Point defects in crystals that contain zirconium: change in volume per atom and distance to the site's neighbours

Below are the change in volume per atom and distance to the site's neighbours of 11 point defects in crystals that contain zirconium. All values were calculated with SevenNet-0 in SevenNet.

| crystal | crystal structure | defect | change in volume (%) | mean distance to neighbours (Å) |
|---|---|---|---|---|
| Zr3CN2 | P-6m2 | P-doped, cell of 36 atoms | 1.94 | 2.4879 |
| SrZrO3 | Pnma | 4.17% F | 0.75 | 2.3052 |
| Zr3HfO8 | Amm2 | 12.5% N | 0.44 | 2.1616 |
| ZrHf3O8 | Amm2 | N-doped, cell of 24 atoms | 0.18 | 2.1001 |
| Zr3NbN4 | I4/mmm | 12.5% O | 0.18 | 2.3675 |
| ZrNi2 | cubic Laves | 6.25% Fe | 0.16 | 2.4536 |
| Zr5S8 | R-3m | Cl-doped, cell of 52 atoms | 0.12 | 2.7407 |
| ZrHf3N4 | Pm-3m | Ta-doped, cell of 32 atoms | -0.86 | 2.2490 |
| Zr2Hf2C3N | R-3m | Mo-doped, cell of 32 atoms | -0.89 | 2.3028 |
| ZrHfV4 | F-43m | Mo-doped, cell of 24 atoms | -2.16 | 2.9846 |
| ZrTa2C3 | P-3m1 | V-doped, cell of 24 atoms | -2.27 | 2.2624 |

Comparing the change in volume per atom with the distance to the site's neighbours across the table reveals no clear pattern. P-doped Zr3CN2 has the largest change in volume per atom in the table, 1.94 %, and V-doped ZrTa2C3 has the smallest, -2.27 %.